Crystals that contain bromine and their elastic constant C33 and volume per atom

The table contains 8 crystals that contain bromine. For each crystal it shows the elastic constant C33 and volume per atom, calculated with SevenNet-l3i5+D3(BJ) in SevenNet.

```
crystal              C33 (GPa)  volume per atom (Å³)
LuScBr2O2 (P4mm)          38.5                18.724
RbLiBrCl (R3m)            48.7                26.447
Cd3Br4F2 (I4/mmm)         90.0                30.757
TiPbBr6 (P312)            21.7                32.617
GePbBr6 (P312)            21.6                33.746
ZrPbBr6 (P312)            19.0                34.376
Cs2SnI4Br2 (I4/mmm)       15.4                41.048
Sr2I3Br (P3m1)            13.3                41.974
```

The elastic constant C33 and the volume per atom tend to move in opposite directions: a higher elastic constant C33 usually goes with a smaller volume per atom. Cd3Br4F2 and LuScBr2O2 do not follow this tendency. Cd3Br4F2 has the higher elastic constant C33 (90.0 GPa against 38.5 GPa), but its volume per atom is larger (30.757 Å³ against 18.724 Å³). Of all crystals in the table, Cd3Br4F2 has the highest elastic constant C33 and Sr2I3Br the lowest.